Entries: 9 films with (001) faces. For each, surface energy, work function and mean nearest-neighbour distance as calculated with PBEsol (unnamed code).

```
crystal,crystal structure,film,surface energy (J/m²),work function (eV),mean nearest-neighbour distance (Å)
LaC2(001),I4/mmm,19.6 Å,0.9,4.18,1.72
ThB12(001),Fm-3m,3.8 Å,3.6,4.97,1.72
Al2CoNi(001),P2_1,18.3 Å,2.7,4.54,2.37
ReTeS(001),F-43m,10.0 Å,0.7,4.67,2.45
FeSbTe(001),P2_1/c,5.9 Å,0.7,4.34,2.54
CaRu4Sn6(001),I-42m,4.9 Å,1.5,4.46,2.76
Ag(001),fcc,8.2 Å,1.1,4.34,2.84
LaAs(001),rock salt,9.2 Å,0.7,3.70,3.00
YbTe(001),rock salt,6.2 Å,0.4,3.19,3.06
```

Range of surface energy: from 0.4 J/m² for YbTe(001) to 3.6 J/m² for ThB12(001). Where the work function is larger, the surface energy is mostly higher too.

ReTeS(001) vs Ag(001): the work function of ReTeS(001) is larger (4.67 eV vs 4.34 eV), its surface energy lower (0.7 J/m² vs 1.1 J/m²). Contrary to the trend. Averaged over the 3 crystals that contain tellurium, the surface energy is 0.6 J/m². Over the rest it is 1.8 J/m².